The mean nearest-neighbour distance and density in the following table were computed in the chgnet package with CHGNet 0.3.0, for 9 crystals of the CsCl type. The mean atomic mass column does not come from the calculations but from the chemical formula.

| crystal | mean nearest-neighbour distance (Å) | density (g/cm³) | mean atomic mass (u) |
|---|---|---|---|
| GdZn | 3.13 | 7.81 | 111 |
| HfCo | 2.74 | 12.49 | 119 |
| LiPd | 2.60 | 6.99 | 57 |
| MnZn | 2.63 | 7.15 | 60 |
| ZrCo | 2.77 | 7.65 | 75 |
| CdAg | 2.94 | 9.35 | 110 |
| TiCo | 2.58 | 6.69 | 53 |
| ScPt | 2.86 | 11.04 | 120 |
| TiNi | 2.60 | 6.52 | 53 |

GdZn has the largest mean nearest-neighbour distance in the table, 3.13 Å, and TiCo the smallest, 2.58 Å. There is a general tendency for the mean nearest-neighbour distance and the mean atomic mass to rise together, though not in every case. GdZn and ScPt go against this. The mean nearest-neighbour distance of GdZn is larger (3.13 Å against 2.86 Å), but its mean atomic mass is lower than that of ScPt (111 u against 120 u).